The following table holds 17 crystals of space group P3m1 that contain silver. For each of them the longitudinal speed of sound and Young's modulus were calculated with PET-OMat-S, and the program used was UPET 0.3.1.

| crystal | longitudinal speed of sound (km/s) | Young's modulus (GPa) |
|---|---|---|
| AgPd2Sn2 | 3.8 | 71.44 |
| AgRhRu2 | 5.3 | 240.00 |
| Ag2RhIr | 4.2 | 158.82 |
| CuAgRh | 4.6 | 144.21 |
| Co2CuAg | 4.8 | 140.64 |
| CuAgRu | 4.8 | 160.01 |
| InCoAgPd | 3.8 | 78.68 |
| InAgAu4Sn6 | 2.7 | 29.15 |
| Cu3AgPt2 | 4.3 | 160.75 |
| Co3NiCu8Ag4 | 4.6 | 123.81 |
| Co5Ag6Au | 3.9 | 90.64 |
| Al2Cu3Ag | 4.4 | 53.54 |
| InAgSn | 2.8 | 39.07 |
| Ni2AgRh | 4.9 | 157.18 |
| GaCuAg | 3.7 | 57.50 |
| NiAg2Sn | 3.3 | 40.61 |
| NiCuAg | 4.6 | 131.02 |

Crystals with a higher Young's modulus mostly have a higher longitudinal speed of sound as well. Cu3AgPt2 and Co2CuAg go against the tendency. Although the Young's modulus of Cu3AgPt2 is higher (160.75 GPa versus 140.64 GPa), its longitudinal speed of sound is lower than that of Co2CuAg (4.3 km/s versus 4.8 km/s).

Compare also Ag2RhIr with Co3NiCu8Ag4: with 158.82 GPa against 123.81 GPa, the Young's modulus of Ag2RhIr is higher, and still the longitudinal speed of sound of Ag2RhIr is lower, at 4.2 km/s against 4.6 km/s for Co3NiCu8Ag4. The Young's modulus ranges from 29.15 GPa for InAgAu4Sn6 up to 240.00 GPa for AgRhRu2. Of the crystals in the table, 4 contain tin. Their mean Young's modulus is 45.07 GPa, while that of the others is 130.52 GPa.